A table of density and shear modulus for crystals of space group Cmmm that contain oxygen

For 9 crystals of space group Cmmm that contain oxygen the table gives density and shear modulus, each value calculated at the MACE-MPA-0 level with MACE.

```
crystal       density (g/cm³)  shear modulus (GPa)
Y4TeSeO4                5.589                23.36
SrCa2Cu3O6              5.003                66.18
CrW2O9                  5.220                68.95
Ba2SrZr2SnO9            5.991                72.30
TaVO4                   7.090                74.86
TiTa2NbO8               7.417                82.29
WMoO6                   4.997                91.60
ScAsO4                  4.618                92.81
Hf3NbO8                 9.678               105.54
```

If you run down the column, Hf3NbO8 has the highest density at 9.678 g/cm³, and ScAsO4 has the lowest at 4.618 g/cm³. In this table the density and the shear modulus don't show any clear relation to each other.